This table gives the lattice parameter c, band gap, volume per atom and lattice parameter b of 13 crystals of space group Cm that contain arsenic. The values are results of calculations with LAK in VASP.

```
crystal,c (Å),band gap (eV),volume per atom (Å³),b (Å)
Al4As3P,6.93,2.36,22.82,4.001
Ga4As3P,6.96,1.30,23.17,4.019
AlGaIn4As2P4,8.34,1.26,25.63,4.154
AlGaIn4As6,8.56,0.60,27.78,4.278
In2AsP,7.45,0.78,28.32,4.302
Al3GaSb3As,7.52,0.85,28.83,4.335
In4As3P,7.51,0.50,29.14,4.346
Al5Sb4As,10.67,1.54,29.20,4.358
Al3Ga2Sb4As,10.67,0.94,29.26,4.366
Ga5Sb4As,10.68,0.15,29.26,4.360
AlGa4Sb4As,10.68,0.46,29.30,4.364
In4SbAs2P,7.67,0.00,30.95,4.429
In2SbAs,7.90,0.00,33.73,4.557
```

A single element changes in the series Al4As3P 2.36 eV, Ga4As3P 1.30 eV, In4As3P 0.50 eV, each time to the one below it. The band gap goes down each time. On the whole, the volume per atom is smaller where the band gap is larger. This is a tendency, not a law.

Compare Al5Sb4As and AlGaIn4As6. The band gap of Al5Sb4As is larger, at 1.54 eV against 0.60 eV. Yet its volume per atom is larger: 29.20 Å³ against 27.78 Å³. Al3Ga2Sb4As is a further exception. Its band gap is larger than that of In4As3P, 0.94 eV against 0.50 eV. Yet its volume per atom is larger, 29.26 Å³ against 29.14 Å³.